### Elastic constant C13, effective hole mass and shear modulus of crystals that contain arsenic: calculated values

The table lists the elastic constant C13, effective hole mass and shear modulus of 13 crystals that contain arsenic. I calculated all values with PBEsol in VASP.

| crystal | structure | C13 (GPa) | hole mass (mₑ) | shear modulus (GPa) |
|---|---|---|---|---|
| GaAs | wurtzite | 29 | 0.1 | 43 |
| AlGa2As3 | I-4m2 | 51 | 0.1 | 42 |
| GaAlAs2 | P-4m2 | 52 | 0.2 | 41 |
| GaAl3As4 | P-4m2 | 53 | 0.2 | 40 |
| ZnAl2SiAs4 | I-42m | 55 | 0.2 | 41 |
| CaBe2As2 | P-3m1 | 35 | 0.2 | 48 |
| Al4SbAs2P | P-42m | 53 | 0.2 | 37 |
| SrAsH | R3m | 23 | 0.2 | 22 |
| Al4SbAs2P | P3m1 | 36 | 0.3 | 36 |
| CuAsS2 | P3m1 | 64 | 0.3 | 39 |
| Li2Be2SbAs | P-6m2 | 12 | 0.3 | 32 |
| SrCa2As2 | P-3m1 | 29 | 0.5 | 22 |
| Mg4AsBr5 | P-62m | 12 | 1.5 | 9 |

The highest shear modulus in the table belongs to CaBe2As2 (48 GPa), the lowest to Mg4AsBr5 (9 GPa). Crystals with a larger effective hole mass mostly have a lower shear modulus. Against this trend, CuAsS2 has a shear modulus of 39 GPa, which is higher than the 22 GPa of SrAsH, although its effective hole mass of 0.3 mₑ is larger than the 0.2 mₑ of SrAsH. Averaged over the 4 crystals that contain gallium, the shear modulus is 42 GPa. For the rest it is 32 GPa.